## Point defects in crystals that contain sulfur, calculated change in volume per atom and distance to the site's neighbours

Below are change in volume per atom and distance to the site's neighbours for 12 point defects in crystals that contain sulfur. These are calculated values, obtained with rVV10 in the unnamed plane-wave code.

| crystal | crystal structure | defect | change in volume (%) | mean distance to neighbours (Å) |
|---|---|---|---|---|
| MoS2 | P6_3/mmc | La-doped, cell of 24 atoms | 6.272 | 2.707 |
| WS2 | P6_3/mmc | Gd-doped, cell of 24 atoms | 4.393 | 2.625 |
| Sb2AsS2 | C2/m | Pb-doped, cell of 30 atoms | 1.881 | 2.949 |
| GeSnS3 | P2_1/c | Br-doped, cell of 40 atoms | 1.598 | 2.706 |
| TiMoSe2S2 | P3m1 | Br-doped, cell of 24 atoms | 1.598 | 2.683 |
| Zr2Sn2SeS7 | P3m1 | 14.3% Br | 1.197 | 2.828 |
| HfS2 | CdI2 type | Gd-doped, cell of 27 atoms | 1.085 | 2.726 |
| Sb2S3 | Pnma | Se-doped, cell of 40 atoms | 0.592 | 2.797 |
| Ga8Se5S3 | P3m1 | Ge-doped, cell of 48 atoms | 0.490 | 2.535 |
| Ge8Se7S | Pm | 6.25% Ga | -0.844 | 2.640 |
| SnS2 | P6_3mc | Ca-doped, cell of 24 atoms | -0.999 | 2.747 |
| Bi2Te2S | R-3m | As-doped, cell of 35 atoms | -1.626 | 2.859 |

We find no clear trend of the change in volume per atom with the distance to the site's neighbours in this set. Pb-doped Sb2AsS2 has the largest distance to the site's neighbours in the table, at 2.949 Å. Ge-doped Ga8Se5S3 has the smallest, at 2.535 Å. La-doped MoS2 and Br-doped GeSnS3 have nearly the same distance to the site's neighbours, 2.707 Å and 2.706 Å. Their changes in volume per atom differ clearly: 6.272 % against 1.598 %.